Table of band gaps for crystals of three elements

The band gaps of 9 crystals of three elements were calculated with GFN1-xTB in tblite 0.8.0 and are tabulated below. The calculations use structures relaxed earlier with r2SCAN+D3(BJ). Unlike the other quantities, the mean atomic mass is taken from the formula rather than calculated.

<table>
<tr><th>crystal</th><th>structure</th><th>mean atomic mass (u)</th><th>band gap (eV)</th></tr>
<tr><td>TaNb3S8</td><td>Imm2</td><td>59.7</td><td>0.00</td></tr>
<tr><td>WMo3S8</td><td>Imm2</td><td>60.7</td><td>1.33</td></tr>
<tr><td>Si5Ge2C5</td><td>Cm</td><td>28.8</td><td>0.00</td></tr>
<tr><td>WSeS</td><td>C2/m</td><td>98.3</td><td>1.99</td></tr>
<tr><td>Mo3SnS8</td><td>P-6m2</td><td>55.3</td><td>0.48</td></tr>
<tr><td>NbMo3S8</td><td>Imm2</td><td>53.1</td><td>0.00</td></tr>
<tr><td>W4SeS7</td><td>Cm</td><td>86.6</td><td>2.04</td></tr>
<tr><td>Mo4TeSe7</td><td>Cm</td><td>88.7</td><td>1.11</td></tr>
<tr><td>VMo3S8</td><td>Imm2</td><td>49.6</td><td>0.00</td></tr>
</table>

The mean atomic mass of TaNb3S8 (59.7 u) is close to that of WMo3S8 (60.7 u), while the band gap is 0.00 eV and 1.33 eV respectively. The band gap broadly follows the mean atomic mass: crystals whose mean atomic mass is higher mostly have a larger band gap. TaNb3S8 departs from this: its mean atomic mass is higher than that of Mo3SnS8 (59.7 u against 55.3 u), yet its band gap is smaller (0.00 eV against 0.48 eV). The band gap averages 1.79 eV among the 3 crystals that contain tungsten and 0.27 eV among the rest.